# Summary of computed lattice parameter b and lattice parameter a for crystals of space group P2/m that contain carbon

The following table contains the calculated lattice parameter b and lattice parameter a for 7 crystals of space group P2/m that contain carbon. All values were obtained with LDA in GPAW.

| crystal | b (Å) | a (Å) |
|---|---|---|
| NbCrC | 2.954 | 4.58 |
| NbVC | 3.012 | 4.69 |
| TaNbC | 3.082 | 4.90 |
| CrMoSe2C2 | 3.018 | 4.98 |
| ReMoSe2C2 | 3.058 | 5.15 |
| ZrNbC | 3.211 | 5.20 |
| MoTeSe2C2 | 2.865 | 6.29 |

The lattice parameter a was largest for MoTeSe2C2 (6.29 Å) and smallest for NbCrC (4.58 Å). Within this table, the lattice parameter b could not be predicted from the lattice parameter a. Grouping the crystals showed that the 4 that contain niobium had an average lattice parameter a of 4.84 Å, while the remaining ones had an average of 5.47 Å.